In-plane Young's modulus and mean nearest-neighbour distance across a set of sheets that contain selenium

Using GPAW 26.7.0 with PBEsol, I calculated the in-plane Young's modulus and mean nearest-neighbour distance of 8 sheets that contain selenium, as listed below.

```
crystal     in-plane Young's modulus (N/m)  mean nearest-neighbour distance (Å)
GaAgSeS                               22.6                                2.416
HgSnSe2                               25.2                                2.670
CdSnSe2                               28.6                                2.621
ZnSnSe2                               49.3                                2.545
SbAsTe2Se                             59.4                                2.832
Ga6Te3Se2S                            64.5                                2.486
Ga6Te3SeS2                            65.4                                2.478
Sc2TeSe2                              75.7                                2.677
```

In terms of in-plane Young's modulus, Sc2TeSe2 was at the top with 75.7 N/m and GaAgSeS at the bottom with 22.6 N/m. The mean nearest-neighbour distance did not follow the in-plane Young's modulus in any clear way here. For the 4 crystals that contain tellurium, the in-plane Young's modulus averaged 66.2 N/m, compared with 31.4 N/m for the remaining ones.